The table below lists the calculated lattice parameter a, formation energy and density of 10 crystals of space group P-6, obtained with PBE in the unnamed plane-wave code. Only the mean atomic mass was obtained without calculation, simply from the formula.

| crystal | mean atomic mass (u) | a (Å) | formation energy (eV/atom) | density (g/cm³) |
|---|---|---|---|---|
| Ti3Si3N8 | 24.3 | 8.080 | -1.10 | 3.27 |
| V3Al3N8 | 24.7 | 8.081 | -0.85 | 3.23 |
| Zr3Si3N8 | 33.6 | 8.405 | -1.05 | 4.02 |
| V3Ga3N8 | 33.9 | 8.221 | -0.44 | 4.24 |
| Hf3Si3N8 | 52.3 | 8.370 | -1.10 | 6.32 |
| Ti3Ni3SiGe2 | 54.8 | 6.204 | -0.70 | 6.60 |
| Mn3Ni3BiP2 | 68.0 | 6.201 | -0.23 | 8.35 |
| CaCuGeSe3 | 68.9 | 6.664 | -0.52 | 4.77 |
| Zr3V2Ru3Si | 78.5 | 6.566 | -0.40 | 7.85 |
| La3Ga2In3Tl | 122.8 | 7.857 | -0.51 | 7.44 |

Consider the series Ti3Si3N8 -1.10 eV/atom, Zr3Si3N8 -1.05 eV/atom, Hf3Si3N8 -1.10 eV/atom. One element moves down its group at each step, yet the formation energy does not change in one direction throughout. Next, set formation energy against density. On the whole, the crystals with a higher formation energy are those with a higher density. Compare V3Ga3N8 with Ti3Ni3SiGe2. With -0.44 eV/atom against -0.70 eV/atom, V3Ga3N8 has the higher formation energy, and still its density is lower: 4.24 g/cm³ against 6.60 g/cm³.